### Crystals that contain gallium: band gaps

For 14 crystals that contain gallium we calculated the band gaps with LDA in GPAW, and the table collects those values. We took the structures as relaxed with PBEsol and then ran the calculations on them. The mean atomic mass is set by the formula alone, and the calculations don't enter into it.

| crystal | structure | mean atomic mass (u) | band gap (eV) |
|---|---|---|---|
| AlGa4BAs6 | Cm | 63.85 | 0.2 |
| Al2Ga3InN6 | P3m1 | 38.50 | 1.1 |
| AlGa2Sb3 | Imm2 | 88.62 | 0.3 |
| GaInAsN | Pmm2 | 68.37 | 0.0 |
| Sc2GaIn3N6 | Cm | 49.01 | 1.4 |
| GaIn3AsN3 | Amm2 | 66.39 | 0.0 |
| MgScGaO4 | Imma | 29.00 | 3.3 |
| ScAl2GaO6 | Cm | 26.46 | 3.6 |
| GaInO3 | R-3 | 46.51 | 1.7 |
| Al2GaSbAs2 | P3m1 | 65.88 | 0.0 |
| Al2GaInN4 | Pm | 36.82 | 1.7 |
| LuGaO3 | P6_3/mmc | 58.54 | 2.3 |
| Ga2SbN | P3m1 | 68.80 | 0.0 |
| ZrGaH3 | Cmcm | 32.79 | 0.0 |

The 4 crystals that contain oxygen have a mean band gap of 2.7 eV, and the rest have one of 0.5 eV. A crystal with a higher mean atomic mass here usually has a smaller band gap, though it isn't a strict rule. Not every crystal fits, though. LuGaO3 has a mean atomic mass of 58.54 u against 32.79 u for ZrGaH3, but its band gap, at 2.3 eV, is larger than the 0.0 eV of ZrGaH3. We can write down one more exception with AlGa2Sb3 and Al2GaSbAs2. The mean atomic mass is higher for AlGa2Sb3, 88.62 u compared with 65.88 u for Al2GaSbAs2. For band gap, though, the value of AlGa2Sb3, 0.3 eV, is larger than the value of Al2GaSbAs2, 0.0 eV. So the band gaps here, from LDA, are likely smaller than measured ones, as is usual for this method.